The table below lists the formation energy, density and mean nearest-neighbour distance of 13 crystals of space group Pm, all of which were calculated with PBEsol in VASP. Whether each of these crystals can be prepared is not something the calculations can answer, and a number of them exist only on paper.

```
crystal	formation energy (eV/atom)	density (g/cm³)	mean nearest-neighbour distance (Å)
Zn2CdGeO4	-1.25	6.1	1.961
NbIr2WO8	-1.60	9.8	1.963
Ti3VO6	-2.80	4.6	1.973
Ni6Ir2Si7Ge	-0.59	8.2	2.309
CoNi2Si2Ge	-0.46	7.2	2.329
NiPt3Si3Ge	-0.63	11.5	2.378
Si4Ge3Sn	0.07	4.1	2.398
Ta3NiSi4	-0.40	10.3	2.402
Al4NiCuRhRu	-0.68	7.0	2.525
MgHg5Se3S3	-0.36	7.0	2.546
GaIn5Sb3AsP2	-0.10	5.4	2.606
Mg4CdPdAs4	-0.42	5.0	2.625
Ga2Tl2Bi3Sb	0.06	9.7	2.978
```

The mean nearest-neighbour distance ranges from 1.961 Å for Zn2CdGeO4 up to 2.978 Å for Ga2Tl2Bi3Sb. In most cases, the crystals whose mean nearest-neighbour distance is larger are also those whose formation energy is higher.

Against this trend, Mg4CdPdAs4 combines a larger mean nearest-neighbour distance than Si4Ge3Sn (2.625 Å versus 2.398 Å) with a formation energy that is lower (-0.42 eV/atom versus 0.07 eV/atom). Likewise, Al4NiCuRhRu does not follow the pattern when set beside CoNi2Si2Ge. Its mean nearest-neighbour distance is larger (2.525 Å compared with 2.329 Å), while its formation energy is lower (-0.68 eV/atom compared with -0.46 eV/atom).